Calculated maximum atomic spin moment and gap between filled and empty levels of point defects in crystals that contain oxygen

In the table below, 6 point defects in crystals that contain oxygen are listed together with their maximum atomic spin moment and gap between filled and empty levels, which were calculated with r2SCAN using the unnamed code. Relaxation of the crystal structures had been carried out with r2SCAN+rVV10 in advance.

| crystal | crystal structure | defect | max. spin moment of an atom (μB) | gap between filled and empty levels (eV) |
|---|---|---|---|---|
| MgO | rock salt | Mg vacancy, cell of 53 atoms | 0.20 | 0.000 |
| CrO3 | Ama2 | O vacancy (site 3 of 3), cell of 31 atoms | 0.67 | 0.101 |
| HgO | P3_221 | Ni-doped, cell of 24 atoms | 1.61 | 0.739 |
| CuSiO3 | Pmma | Sn-doped, cell of 30 atoms | 0.72 | 1.171 |
| NiIClO8 | R3 | N-doped, cell of 33 atoms | 1.66 | 1.205 |
| MoO3 | P2_1/m | Bi-doped, cell of 32 atoms | 0.88 | 1.218 |

Bi-doped MoO3 is found to have the largest gap between filled and empty levels in the table (1.218 eV), while the Mg vacancy in MgO has the smallest (0.000 eV). Crystals with a larger maximum atomic spin moment mostly have a larger gap between filled and empty levels as well. This does not hold for Ni-doped HgO and Sn-doped CuSiO3. The maximum atomic spin moment of Ni-doped HgO is larger (1.61 μB against 0.72 μB), but its gap between filled and empty levels is smaller (0.739 eV against 1.171 eV).